Density and formation energy computed for crystals that contain carbon

The table lists density and formation energy for 15 crystals that contain carbon, calculated with LDA in VASP 6.6.1.

| crystal | density (g/cm³) | formation energy (eV/atom) |
|---|---|---|
| Zr6HfCN6 (Cm) | 8.339 | −2.035 |
| CoNiC2O6 (R-3) | 4.663 | −1.358 |
| HfTiNb2C2N2 (P3m1) | 9.149 | −1.277 |
| Ta3Nb2C5 (C2/m) | 12.076 | −0.657 |
| NbC (rock salt) | 8.018 | −0.633 |
| CrAlMoC (P6_3mc) | 6.602 | −0.213 |
| WMoC (I-4m2) | 13.458 | −0.094 |
| NbCrSiC (Pmm2) | 6.493 | −0.083 |
| Li2As2C (I4/mmm) | 2.300 | 0.290 |
| Ge7C (P3m1) | 5.444 | 0.361 |
| SiC (rock salt) | 4.102 | 0.409 |
| Ge3C (Imm2) | 5.674 | 0.444 |
| ScAg3C (Pm-3m) | 8.193 | 0.550 |
| Na2Hg2TeC (P-6m2) | 7.151 | 0.648 |
| Tl4C3 (R-3m) | 11.003 | 1.584 |

Knowing the formation energy of an entry says little about its density in this table.

Not all of these crystals need be possible to make. Calculations like these cannot tell, and some of the crystals exist only on paper.